Calculated defect formation energy, maximum shift of a host atom and outward shift of the neighbours of point defects in crystals that contain gallium

The entries in the table are the defect formation energy, maximum shift of a host atom and outward shift of the neighbours of 19 point defects in crystals that contain gallium, computed with PBEsol in GPAW 26.7.0.

```
crystal,crystal structure,defect,defect formation energy (eV),max. shift of a host atom (Å),mean outward shift of neighbours (Å)
AlGa2InSb4,R3m,"Al-on-Ga antisite (site 1 of 2), cell of 32 atoms",0.0,0.01,0.008
Al2GaAs3,C2/m,"As-on-Ga antisite, cell of 30 atoms",0.4,0.04,-0.003
LiGaAg2,Heusler,"Ag-on-Li antisite, cell of 32 atoms",0.9,0.05,0.053
SrGa2Te4,Cccm,"Sr vacancy, cell of 27 atoms",5.3,0.07,-0.044
AlGa3In2As6,Cm,"As-on-In antisite (site 2 of 2), cell of 24 atoms",1.5,0.08,-0.003
TiAlGa,I4_1md,"Ti vacancy (next to 6 Al, 4 Ga and 2 Ti), cell of 23 atoms",2.0,0.09,-0.033
Ga2Cu2SeS3,C2,"Cu-on-Ga antisite, cell of 32 atoms",1.3,0.10,-0.054
Be4GaRe,F-43m,"Ga vacancy, cell of 23 atoms",2.1,0.12,-0.005
Ga3Bi2As,Imm2,"Ga-on-As antisite, cell of 30 atoms",1.1,0.12,-0.029
Ga2Au,antifluorite,"Au vacancy, cell of 23 atoms",0.8,0.19,-0.193
Hf6Ga2Fe,P-62m,"Ga vacancy, cell of 26 atoms",3.2,0.20,-0.030
GaAlP2,R3m,"Ga vacancy, cell of 27 atoms",4.6,0.20,-0.173
Ga2CuAgSe4,I-4,"Ag vacancy, cell of 31 atoms",0.5,0.23,-0.222
GaAlAs2,P3m1,"Al vacancy (site 2 of 3), cell of 35 atoms",3.7,0.28,-0.276
Ga3InAs4,Amm2,"In vacancy, cell of 31 atoms",2.8,0.49,-0.406
Ga3BAs4,P3m1,"B vacancy, cell of 31 atoms",0.3,0.61,0.025
Ga4SbAs3,P-43m,"Ga vacancy, cell of 31 atoms",2.6,0.70,-0.342
Ga8Se5S3,–,"Ga vacancy (site 1 of 8), sheet, cell of 31 atoms",2.6,1.36,-0.313
GaGeTe,–,"Ga vacancy, sheet, cell of 23 atoms",1.8,1.43,-0.115
```

The maximum shift of a host atom ranges from 0.01 Å for the Al-on-Ga antisite in AlGa2InSb4 to 1.43 Å for the Ga vacancy in GaGeTe. On the whole, the outward shift of the neighbours is smaller where the maximum shift of a host atom is larger. An exception is found in the B vacancy in Ga3BAs4 and the Cu-on-Ga antisite in Ga2Cu2SeS3, where the crystal with the larger maximum shift of a host atom, the B vacancy in Ga3BAs4 (0.61 Å against 0.10 Å), has the larger outward shift of the neighbours, 0.025 Å against -0.054 Å. Each defect is neutral, and its energy is given for atoms exchanged with the pure elements.